Crystals that contain oxygen, computed band gap and effective electron mass

The table holds calculated band gap and effective electron mass of 9 crystals that contain oxygen. Method: PBEsol. Program: unnamed code.

| crystal | band gap (eV) | electron mass (mₑ) |
|---|---|---|
| SrCaGe2O6 (Pmma) | 0.53 | 0.2 |
| Al2GaInS5O (P1) | 1.28 | 0.2 |
| TiPbBi2O6 (Pmm2) | 1.34 | 0.5 |
| Cs2TaNbO6 (P4/mmm) | 1.34 | 0.4 |
| CdSiO3 (Imm2) | 1.63 | 0.3 |
| TiO2 (I4_1/amd) | 2.11 | 0.6 |
| ZrTiO4 (Pmn2_1) | 3.34 | 0.9 |
| Ba2CaHf3O9 (P-3m1) | 3.59 | 0.5 |
| Li2SeO4 (P2_1/c) | 4.19 | 0.8 |

Crystals with a larger band gap mostly have a larger effective electron mass as well. CdSiO3 does not follow this. Its band gap is larger than that of TiPbBi2O6, 1.63 eV against 1.34 eV. Yet its effective electron mass is smaller: 0.3 mₑ against 0.5 mₑ. The mean effective electron mass is 0.7 mₑ for the 3 crystals that contain titanium. It is 0.4 mₑ for the rest.